Using Quantum ESPRESSO 7.5 with PBE, we computed the formation energy and minimum direct gap of 12 crystals that contain aluminium, and the table reports the results. Unlike the other columns, the mean atomic mass is fixed by the formula and was not calculated.

```
crystal,structure,mean atomic mass (u),formation energy (eV/atom),minimum direct gap (eV)
AlGa3Sb2P2,Amm2,67.70,-0.2482,0.146
AlGa5As6,Cm,68.76,-0.3589,0.354
AlH3S3,P2_12_12_1,18.03,-0.4271,2.728
Al5AsP4,Imm2,33.37,-0.6032,1.452
AlGa2InS6,R3,47.36,-0.6226,0.950
YAl2Ga4InN8,Cm,40.54,-0.6634,1.822
Al2InN3,P3m1,35.13,-0.7834,1.114
CsHf2AlS5O,Amm2,69.32,-1.4932,1.427
Al2Ga2GeO8,C2/m,30.31,-2.2068,2.865
LaNb2AlO8,C2,39.97,-2.8051,2.573
Hf2VAlO8,I-4,46.91,-2.9894,1.832
LuScAl2O6,P-3m1,36.99,-3.2739,4.258
```

The values of the minimum direct gap span a range between AlGa3Sb2P2, at 0.146 eV, and LuScAl2O6, at 4.258 eV. A larger minimum direct gap is mostly accompanied by a lower formation energy in this set, though not in every case.

AlH3S3 runs against this trend. Its minimum direct gap is larger than that of CsHf2AlS5O (2.728 eV against 1.427 eV), yet its formation energy is higher (−0.4271 eV/atom against −1.4932 eV/atom). Averaged over the 5 crystals that contain oxygen, the minimum direct gap is 2.591 eV. For the remaining crystals, the average is 1.224 eV. YAl2Ga4InN8 and Hf2VAlO8 have nearly the same minimum direct gap, 1.822 eV and 1.832 eV, but clearly different formation energies, −0.6634 eV/atom and −2.9894 eV/atom.